### Calculated band gap, electron affinity and ionisation energy of films with (100) faces

The following table contains band gap, electron affinity and ionisation energy for 20 films with (100) faces. The values were calculated with GPAW 26.7.0 at the HSE06@PBE level. Structural relaxation was carried out in advance with r2SCAN.

| crystal | crystal structure | film | band gap (eV) | electron affinity (eV) | ionisation energy (eV) |
|---|---|---|---|---|---|
| NaBF4(100) | Cmcm | 3.4 Å | 9.76 | 1.285 | 11.05 |
| SiO2(100) | I4_1/amd | 3.5 Å | 7.02 | 2.423 | 9.44 |
| CO2(100) | P4_12_12 | 4.0 Å | 6.92 | 2.464 | 9.39 |
| CaSO4(100) | Cmcm | 3.5 Å | 6.83 | 1.607 | 8.43 |
| Al2O3(100) | C2/m | 5.7 Å | 6.17 | 2.160 | 8.33 |
| CsCSN(100) | Pnma | 11.9 Å | 5.14 | 1.117 | 6.26 |
| CaLaAlO4(100) | I4mm | 3.7 Å | 4.47 | 1.294 | 5.76 |
| CdSeO4(100) | Pmn2_1 | 6.6 Å | 4.14 | 4.986 | 9.13 |
| HfGeO4(100) | Cmmm | 6.5 Å | 3.43 | 5.886 | 9.31 |
| Cd3SeS2(100) | Imm2 | 4.2 Å | 2.92 | 3.593 | 6.52 |
| Cd2SeS(100) | Pmn2_1 | 6.4 Å | 2.43 | 3.936 | 6.36 |
| BaZrS3(100) | Pnma | 14.2 Å | 2.35 | 4.154 | 6.51 |
| GaB2N3(100) | Imm2 | 4.1 Å | 2.28 | 4.264 | 6.55 |
| CdHgS2(100) | Pca2_1 | 7.2 Å | 2.16 | 4.287 | 6.45 |
| CsAuBr3(100) | I4/mmm | 11.5 Å | 1.61 | 5.095 | 6.71 |
| AlGa2Sb2As(100) | Imm2 | 4.3 Å | 1.42 | 3.819 | 5.24 |
| Zn4TeSe2S(100) | I-42m | 11.4 Å | 1.39 | 3.702 | 5.09 |
| GaInAg2Se4(100) | I-4 | 12.0 Å | 1.31 | 5.009 | 6.32 |
| AlGa2Sb3(100) | Imm2 | 8.7 Å | 1.24 | 3.685 | 4.92 |
| AlInP2(100) | P-4m2 | 6.0 Å | 1.14 | 4.625 | 5.77 |

Among the crystals listed, NaBF4(100) has the largest band gap, at 9.76 eV, and AlInP2(100) the smallest, at 1.14 eV. The band gap is mostly larger where the ionisation energy is higher. An exception is formed by CsAuBr3(100) and CaLaAlO4(100): the ionisation energy of CsAuBr3(100) (6.71 eV) is higher than that of CaLaAlO4(100) (5.76 eV), yet its band gap (1.61 eV) is smaller than that of CaLaAlO4(100) (4.47 eV). For GaB2N3(100) relative to CsCSN(100), too, the tendency is not observed. With 6.55 eV against 6.26 eV, the ionisation energy of GaB2N3(100) is higher, whereas its band gap of 2.28 eV is smaller than the value of 5.14 eV found for CsCSN(100). For the 7 crystals that contain oxygen, the band gap averages 5.57 eV, whereas the remaining crystals average 2.70 eV.